## Table of calculated density, effective electron mass and volume per atom: crystals of space group Cmmm that contain oxygen

Below are 7 crystals of space group Cmmm that contain oxygen, each with its density, effective electron mass and volume per atom as calculated with r2SCAN in VASP.

| crystal | density (g/cm³) | electron mass (mₑ) | volume per atom (Å³) |
|---|---|---|---|
| Ba2SrHf3O9 | 8.102 | 0.5 | 14.2 |
| Ba3HfSn2O9 | 7.557 | 0.3 | 14.2 |
| LaTaO4 | 7.181 | 0.8 | 14.8 |
| Si2SnPbO8 | 6.852 | 0.3 | 10.3 |
| SiGe2SnO8 | 6.041 | 0.3 | 9.6 |
| BaCa2Ti3O9 | 4.693 | 0.6 | 11.9 |
| VCdO3 | 4.337 | 0.9 | 16.2 |

- For the 3 crystals that contain tin, the mean effective electron mass comes to 0.3 mₑ. The remaining crystals average 0.7 mₑ.
- Where the effective electron mass is larger, the volume per atom is mostly larger too.
- BaCa2Ti3O9 departs from this tendency: its effective electron mass is larger than that of Ba3HfSn2O9 (0.6 mₑ against 0.3 mₑ), yet its volume per atom is smaller (11.9 Å³ against 14.2 Å³).